### Calculated maximum zone-centre phonon frequency without LO shift, lattice parameter a and minimum optical phonon frequency of crystals with the Heusler structure that contain iron

Using UPET with PET-OMat-S, we computed the maximum zone-centre phonon frequency without LO shift, lattice parameter a and minimum optical phonon frequency for a set of 9 crystals with the Heusler structure that contain iron, listed in the table that follows. Unlike the other columns, the mean atomic mass is taken straight from the formula.

```
crystal  max. phonon at Γ, no LO shift (cm⁻¹)  a (Å)  min. optical phonon at Γ (cm⁻¹)  mean atomic mass (u)
VAlFe2                                 377.15   5.70                            236.8                 47.40
TiFe2Sn                                253.52   6.04                            226.5                 69.57
TaAlFe2                                335.89   5.90                            209.1                 79.91
ZrFe2Sn                                227.40   6.24                            196.1                 80.41
NbAlFe2                                332.95   5.92                            227.4                 57.89
CrAlFe2                                377.63   5.66                            211.7                 47.67
FeCo2Si                                297.13   5.62                            210.8                 50.45
AlFe2Mo                                338.21   5.84                            176.9                 58.66
InFeCo2                                231.36   5.97                            169.0                 72.13
```

Crystals with a higher maximum zone-centre phonon frequency without LO shift mostly have a smaller lattice parameter a, though the trend is not strict. Not every crystal fits, though. AlFe2Mo has a maximum zone-centre phonon frequency without LO shift of 338.21 cm⁻¹ against 297.13 cm⁻¹ for FeCo2Si, but its lattice parameter a, at 5.84 Å, is larger than the 5.62 Å of FeCo2Si. No steady group trend appears in VAlFe2 377.15 cm⁻¹, NbAlFe2 332.95 cm⁻¹, TaAlFe2 335.89 cm⁻¹. The maximum zone-centre phonon frequency without LO shift goes up at some steps and down at others. Among these crystals, CrAlFe2 has the highest maximum zone-centre phonon frequency without LO shift, at 377.63 cm⁻¹, while ZrFe2Sn has the lowest maximum zone-centre phonon frequency without LO shift, at 227.40 cm⁻¹.